The table gives calculated ionisation energy, band gap and electron affinity for 10 films with (001) faces. The calculations were done in CP2K at the PBEsol level.

| crystal | crystal structure | film | ionisation energy (eV) | band gap (eV) | electron affinity (eV) |
|---|---|---|---|---|---|
| LaNbO4(001) | I4_1/a | 5.7 Å | 6.80 | 4.1 | 2.67 |
| LaTaO4(001) | P2_1/c | 11.5 Å | 5.66 | 3.9 | 1.75 |
| ZrNF(001) | P2_1/c | 5.3 Å | 3.03 | 1.6 | 1.39 |
| TiO2(001) | C2/m | 12.5 Å | 7.10 | 2.5 | 4.59 |
| Ge(001) | diamond | 10.0 Å, H-capped | 4.80 | 1.0 | 3.84 |
| GeTe(001) | P4/nmm | 8.8 Å | 4.35 | 0.3 | 4.01 |
| SiO2(001) | P4_32_12 | 5.3 Å | 7.89 | 3.2 | 4.67 |
| SrS(001) | – | 15 Å, Sr at the surface | 4.61 | 2.3 | 2.34 |
| NaLiV2O6(001) | C2/c | 8.0 Å | 7.49 | 3.1 | 4.42 |
| Si(001) | diamond | 10.9 Å, H-capped | 4.98 | 1.2 | 3.80 |

- The band gap ranges from 0.3 eV for GeTe(001) up to 4.1 eV for LaNbO4(001).
- Most of the time, the crystals whose band gap is larger are also the ones whose ionisation energy is higher.
- LaNbO4(001) and SiO2(001) depart from this pattern. The band gap is larger for LaNbO4(001) (4.1 eV) than for SiO2(001) (3.2 eV), yet the ionisation energy of LaNbO4(001), at 6.80 eV, is lower than the 7.89 eV found for SiO2(001).
- On average, the band gap is 3.4 eV for the 5 crystals that contain oxygen and 1.3 eV for the rest.